I calculated the volume per atom and formation energy of 16 crystals with the half-Heusler structure with PET-OMat-S, using UPET 0.3.1, and the values are collected in the table below. The mean atomic mass I list is simply worked out from the formula of each crystal.

| crystal | volume per atom (Å³) | formation energy (eV/atom) | mean atomic mass (u) |
|---|---|---|---|
| HfPtGe | 19.608 | -0.9713 | 148.73 |
| TaIrSi | 17.572 | -0.7138 | 133.75 |
| CdAuSb | 25.081 | -0.0424 | 143.71 |
| ScCoTe | 18.540 | -0.7902 | 77.16 |
| TmNiBi | 22.133 | -0.6413 | 145.53 |
| TaIrSn | 20.140 | -0.5031 | 163.96 |
| VIrSi | 15.845 | -0.6034 | 90.42 |
| GaAgSi | 19.020 | 0.1828 | 68.56 |
| GaAuSi | 18.881 | 0.0722 | 98.26 |
| CePdBi | 26.936 | -0.8248 | 151.84 |
| TaGaPt | 18.562 | -0.5829 | 148.58 |
| CePtBi | 26.955 | -0.9196 | 181.39 |
| ZrPtGe | 19.902 | -1.0109 | 119.64 |
| TiPtGe | 17.898 | -0.8740 | 105.19 |
| PtWSi | 17.457 | 0.2754 | 135.67 |
| CoPdSi | 13.901 | -0.4051 | 64.48 |

There is a loose tendency for crystals with a higher mean atomic mass to have a larger volume per atom too. An exception I noticed is PtWSi: its mean atomic mass of 135.67 u is above the 68.56 u of GaAgSi, but its volume per atom, 17.457 Å³, is smaller than the 19.020 Å³ I get for GaAgSi. For the series TiPtGe 17.898 Å³, ZrPtGe 19.902 Å³, HfPtGe 19.608 Å³, the volume per atom changes direction along the group.